A table of effective electron mass and band gap for crystals of three elements

The effective electron mass and band gap given below for 9 crystals of three elements come from calculations with LDA in GPAW. Before the calculations, the structures were relaxed with a different method, PBEsol. The mean atomic mass needs no calculation, as it follows from the formula alone.

| crystal | structure | mean atomic mass (u) | electron mass (mₑ) | band gap (eV) |
|---|---|---|---|---|
| BaMg2Bi2 | P-3m1 | 120.78 | 0.046 | 0.6 |
| Rb4HgP2 | R-3m | 86.34 | 0.267 | 0.6 |
| KCoO2 | R-3m | 32.51 | 1.253 | 0.8 |
| MgPbS2 | Pmmn | 73.91 | 0.264 | 1.1 |
| MgZn4Se5 | R3m | 68.07 | 0.098 | 1.2 |
| BaTiO3 | Amm2 | 46.64 | 0.672 | 2.0 |
| Mg2GeO4 | I-42d | 26.46 | 0.351 | 3.2 |
| Na6CdCl8 | Fm-3m | 35.60 | 0.444 | 3.9 |
| RbClO4 | P4_2/nmc | 30.82 | 0.569 | 5.4 |

As a rule, though not in every case, the crystals with a larger effective electron mass are those with a lower mean atomic mass. BaTiO3 and Mg2GeO4 run against this tendency. Although the effective electron mass of BaTiO3 is larger, 0.672 mₑ as against 0.351 mₑ, its mean atomic mass (46.64 u) is higher than that of Mg2GeO4 (26.46 u). KCoO2 stands out with the largest effective electron mass, 1.253 mₑ, whereas the smallest value, 0.046 mₑ, is found for BaMg2Bi2. Averaged over the 4 crystals that contain oxygen, the effective electron mass is 0.711 mₑ, whereas the remaining crystals average 0.224 mₑ. LDA usually gives band gaps smaller than those measured.